The table lists the maximum zone-centre phonon frequency without LO shift and density of states near the Fermi level of 8 crystals of space group C2/m. All values were calculated with PBEsol in the unnamed code.

| crystal | max. phonon at Γ, no LO shift (cm⁻¹) | DOS within 0.2 eV of the Fermi level (states/eV per atom) |
|---|---|---|
| In3Cu2 | 187.37 | 0.358 |
| Ni3Sn2Bi2 | 203.73 | 0.452 |
| Ti4MoN5 | 622.89 | 0.376 |
| In3Au2 | 142.13 | 0.392 |
| Ni2AsP | 361.32 | 0.442 |
| ZnAlIr4B4 | 689.35 | 0.210 |
| In3Ag2 | 151.85 | 0.346 |
| In2Se3 | 224.05 | 0.108 |

Knowing the density of states near the Fermi level of a crystal here says little about its maximum zone-centre phonon frequency without LO shift. Consider In3Cu2 0.358 states/eV per atom, In3Ag2 0.346 states/eV per atom, In3Au2 0.392 states/eV per atom. Going down the group, the density of states near the Fermi level changes without a single direction.